The table below gives substitution energy, change in volume per atom and distance to the site's neighbours for 10 calcium-doped crystals. All values were obtained from PET-OMat-S calculations carried out in UPET.

```
crystal,crystal structure,defect,substitution energy (eV),change in volume (%),mean distance to neighbours (Å)
GaN,wurtzite,"Ca-doped, cell of 36 atoms",1.061,2.8,2.2452
YHSe,P-6m2,"Ca-doped, +0.5% biaxial strain in the (0001) plane, cell of 24 atoms",1.100,0.1,2.3199
ZrN,rock salt,"Ca-doped, cell of 54 atoms",0.919,0.5,2.3698
LuSc3N4,R-3m,"Ca-doped, cell of 32 atoms",3.182,1.5,2.3830
BaH2,Pnma,"Ca-doped, cell of 24 atoms",0.161,-4.6,2.6677
MgSe,zinc blende,"Ca-doped, cell of 54 atoms",-0.806,1.1,2.7935
BaTiO3,P4mm,"Ca-doped, cell of 40 atoms",0.019,-0.5,2.8494
Sr3AlO4F,I4/mcm,"Ca-doped, cell of 36 atoms",0.218,1.8,2.8585
Cs3La3Si2I4,Cc,"Ca-doped, cell of 24 atoms",0.136,0.0,3.0217
Na2Ge3P3,C2/m,"Ca-doped, cell of 32 atoms",-0.963,-0.5,3.3869
```

- Crystals with a higher substitution energy tend to have a smaller distance to the site's neighbours, although the trend is not strict.
- Compared with Ca-doped GaN, Ca-doped LuSc3N4 has a higher substitution energy (3.182 eV versus 1.061 eV) but a distance to the site's neighbours that is larger (2.3830 Å versus 2.2452 Å), contrary to the general tendency.
- The same kind of deviation appears for Ca-doped Sr3AlO4F relative to Ca-doped MgSe, since Ca-doped Sr3AlO4F combines a higher substitution energy (0.218 eV, compared with −0.806 eV) with a larger distance to the site's neighbours (2.8585 Å, compared with 2.7935 Å).
- Of all entries, Ca-doped LuSc3N4 shows the highest substitution energy and Ca-doped Na2Ge3P3 the lowest, at 3.182 eV and −0.963 eV respectively.
- The 3 crystals that contain nitrogen have a mean substitution energy of 1.721 eV, the others one of −0.019 eV.

The defects are neutral, and their energies are given for atoms exchanged with the pure elements.